## A table of basal-plane Drude plasma energy and product of resistivity and mean free path for crystals of space group P-3m1

The values in the table below are the basal-plane Drude plasma energy and product of resistivity and mean free path of 10 crystals of space group P-3m1, calculated with r2SCAN using the unnamed code.

| crystal | basal-plane Drude plasma energy (eV) | resistivity × mean free path (×10⁻¹⁶ Ω m²) |
|---|---|---|
| Ti2NbC3 | 4.94 | 12.632 |
| CuPdSn2 | 7.88 | 10.420 |
| HfW2C3 | 5.79 | 9.018 |
| HfNbC2 | 4.91 | 13.444 |
| HfMo2C3 | 5.03 | 9.682 |
| Al3Ni2Ru | 5.12 | 10.574 |
| Zr2PC | 3.62 | 14.400 |
| AlCo2Si2 | 4.85 | 13.999 |
| Ta3C2 | 4.66 | 11.779 |
| Pd3Si2 | 7.00 | 8.121 |

No crystal in the table has a product of resistivity and mean free path above that of Zr2PC, which is 14.400 ×10⁻¹⁶ Ω m², or below that of Pd3Si2, which is 8.121 ×10⁻¹⁶ Ω m². The product of resistivity and mean free path tends to move opposite to the basal-plane Drude plasma energy, in the sense that crystals whose basal-plane Drude plasma energy is higher mostly have a smaller product of resistivity and mean free path. CuPdSn2 and HfW2C3 go against the trend. With a basal-plane Drude plasma energy of 7.88 eV, CuPdSn2 lies above HfW2C3 at 5.79 eV, while its product of resistivity and mean free path is larger, at 10.420 ×10⁻¹⁶ Ω m² against 9.018 ×10⁻¹⁶ Ω m². For Ti2NbC3 and HfMo2C3 the basal-plane Drude plasma energy is nearly the same, 4.94 eV against 5.03 eV, whereas the product of resistivity and mean free path differs markedly, 12.632 ×10⁻¹⁶ Ω m² against 9.682 ×10⁻¹⁶ Ω m².